**Calculated elastic constant C44, Young's modulus and Debye temperature of crystals of three elements**

Calculations with PET-OMat-S in UPET give the elastic constant C44, Young's modulus and Debye temperature of the 13 crystals of three elements listed here.

```
crystal                C44 (GPa)  Young's modulus (GPa)  elastic Debye temperature (K)
Nb2Ru9Mo (P4/mmm)            165                 317.89                            448
Ga2IrRu (P4/mmm)              80                 228.74                            360
Li2GdIn (Heusler)             37                  74.38                            279
VFeBi (half-Heusler)          11                  72.25                            208
LiRuP (P-62m)                 77                 179.10                            484
FeNiPt (P3m1)                 69                 220.33                            358
MgSiO3 (R3c)                 125                 335.71                            953
Al5As2P3 (R3m)                38                 109.33                            461
VMoN2 (R-3m)                 142                 241.89                            539
Zn2TeSe (R3m)                 20                  59.56                            233
CuPtIr (half-Heusler)         21                  75.70                            174
HfNiGe (P6_3mc)              100                 210.94                            367
TiTa4N5 (P-6m2)              173                 513.25                            598
```

Of the crystals in the table, MgSiO3 has the highest Debye temperature at 953 K, and CuPtIr has the lowest, at 174 K. As a rule, the crystals with the higher Debye temperature are also those whose elastic constant C44 is higher.

The trend does not hold everywhere. Compared with Ga2IrRu, Al5As2P3 has a higher Debye temperature (461 K against 360 K), but its elastic constant C44 is lower (38 GPa against 80 GPa). Likewise, the elastic constant C44 of LiRuP is lower than that of Nb2Ru9Mo (77 GPa and 165 GPa), even though LiRuP has a higher Debye temperature (484 K and 448 K).